# The surface energy and mean nearest-neighbour distance of films with (100) faces

Calculated surface energy and mean nearest-neighbour distance are given for 13 films with (100) faces. The calculations were done with PET-MAD-S 1.6 in UPET 0.3.1.

| crystal | crystal structure | film | surface energy (J/m²) | mean nearest-neighbour distance (Å) |
|---|---|---|---|---|
| TaW(100) | Cmmm | 12.8 Å | 3.51 | 2.724 |
| NbNi3(100) | Pmmn | 4.2 Å | 2.43 | 2.436 |
| Sc3AlIn2N6(100) | C2/m | 14.3 Å | 2.22 | 2.147 |
| NbSiAs(100) | P4/nmm | 8.7 Å | 2.03 | 2.588 |
| Hf4N3(100) | I4/mmm | 6.7 Å | 1.81 | 2.202 |
| Ti2SiSn(100) | Pmn2_1 | 3.8 Å | 1.35 | 2.584 |
| LaIrSi3(100) | I4mm | 4.3 Å | 1.31 | 2.515 |
| CaGaN(100) | P4/nmm | 5.3 Å | 1.26 | 1.985 |
| Al2CuAg(100) | Imm2 | 5.8 Å | 1.09 | 2.517 |
| Al5As2P3(100) | Imm2 | 5.9 Å | 0.96 | 2.356 |
| GaIn4As5(100) | I-4 | 14.2 Å | 0.92 | 2.588 |
| Ga3In2As5(100) | I-4m2 | 4.1 Å | 0.51 | 2.452 |
| Mg3Br4F2(100) | I4/mmm | 15.4 Å | 0.16 | 2.267 |

The mean nearest-neighbour distance ranges from 1.985 Å for CaGaN(100) to 2.724 Å for TaW(100). For these crystals, the surface energy cannot be told from the mean nearest-neighbour distance. No clear relation is found. NbNi3(100) and Ga3In2As5(100) have nearly the same mean nearest-neighbour distance: 2.436 Å and 2.452 Å. Their surface energy differs clearly, 2.43 J/m² against 0.51 J/m².